For 11 point defects in crystals that contain cadmium we calculated the change in volume per atom and maximum atomic spin moment with r2SCAN, using VASP, and the results are collected in the following table.

```json
[
  {"crystal": "CdSb2O6", "crystal structure": "P-31m", "defect": "Sn-doped, cell of 27 atoms", "change in volume (%)": 0.301, "max. spin moment of an atom (μB)": 0.1},
  {"crystal": "CdCO3", "crystal structure": "R-3c", "defect": "12.5% B", "change in volume (%)": 0.201, "max. spin moment of an atom (μB)": 0.2},
  {"crystal": "K2CdSe2O6", "crystal structure": "R-3m", "defect": "Bi-doped, cell of 44 atoms", "change in volume (%)": 2.535, "max. spin moment of an atom (μB)": 0.2},
  {"crystal": "Mg2CdSe2S", "crystal structure": "Cmc2_1", "defect": "8.33% As", "change in volume (%)": 0.263, "max. spin moment of an atom (μB)": 0.3},
  {"crystal": "MgZnCdO3", "crystal structure": "Cm", "defect": "25% Ag", "change in volume (%)": -1.097, "max. spin moment of an atom (μB)": 0.3},
  {"crystal": "ZnIn4CdO8", "crystal structure": "F-43m", "defect": "6.25% N", "change in volume (%)": 0.347, "max. spin moment of an atom (μB)": 0.5},
  {"crystal": "MgZn2CdO4", "crystal structure": "Pm", "defect": "6.25% N", "change in volume (%)": 0.277, "max. spin moment of an atom (μB)": 0.5},
  {"crystal": "MgCdS2O8", "crystal structure": "Amm2", "defect": "6.25% N", "change in volume (%)": -1.121, "max. spin moment of an atom (μB)": 0.6},
  {"crystal": "Zn3CdO4", "crystal structure": "Pm", "defect": "Cu-doped, cell of 32 atoms", "change in volume (%)": -0.166, "max. spin moment of an atom (μB)": 0.7},
  {"crystal": "CdTe", "crystal structure": "zinc blende", "defect": "Ni-doped, cell of 32 atoms", "change in volume (%)": -2.224, "max. spin moment of an atom (μB)": 1.2},
  {"crystal": "Cr2CdS4", "crystal structure": "spinel", "defect": "Fe-doped, cell of 28 atoms", "change in volume (%)": -1.925, "max. spin moment of an atom (μB)": 3.4}
]
```

The change in volume per atom spans from -2.224 % for Ni-doped CdTe to 2.535 % for Bi-doped K2CdSe2O6. On the whole, the change in volume per atom goes down as the maximum atomic spin moment goes up: where the maximum atomic spin moment is larger, the change in volume per atom tends to be smaller. Not every pair fits. ZnIn4CdO8 with 6.25% N has a maximum atomic spin moment of 0.5 μB and CdCO3 with 12.5% B one of 0.2 μB, so the maximum atomic spin moment of ZnIn4CdO8 with 6.25% N is larger, but the change in volume per atom of ZnIn4CdO8 with 6.25% N is larger: 0.347 %, compared with 0.201 % for CdCO3 with 12.5% B. Among the crystals that contain oxygen, 8 in all, the mean change in volume per atom is 0.160 %, while the remaining crystals average -1.295 %.